Table of net spin moments per atom: crystals that contain oxygen

Below are calculated values of the net spin moments per atom for 11 crystals that contain oxygen. The method throughout was MS2, run in VASP 6.6.1. The crystal structures had been relaxed beforehand with r2SCAN. Unlike the other columns, the mean atomic mass is not a computed quantity but follows from the formula.

| crystal | net moment per atom (μB) | mean atomic mass (u) |
|---|---|---|
| Co2NiO4 (spinel) | 0.286 | 34.37 |
| Ba2FeMoO6 (Fm-3m) | 0.005 | 52.24 |
| MnSnO3 (R-3) | 0.000 | 44.33 |
| VO2 (P4_2/mnm) | 0.333 | 27.65 |
| V3IrO8 (C2/m) | 0.167 | 39.42 |
| Cr2CoO4 (spinel) | 0.429 | 32.42 |
| HfIn2Cu2SnO8 (Imm2) | 0.030 | 55.85 |
| IrRu2MoO8 (Pm) | 0.087 | 51.53 |
| MnNi2O4 (spinel) | 1.000 | 33.76 |
| FeNi2O4 (spinel) | 0.571 | 33.89 |
| HfTa2VO8 (C222) | 0.226 | 59.94 |

There is a general tendency in the table for a higher mean atomic mass to go with a smaller net spin moment per atom, although it does not hold for every pair. It does not hold for HfTa2VO8 against MnSnO3: mean atomic mass 59.94 u against 44.33 u, but net spin moment per atom 0.226 μB against 0.000 μB, so the net spin moment per atom of HfTa2VO8 is larger.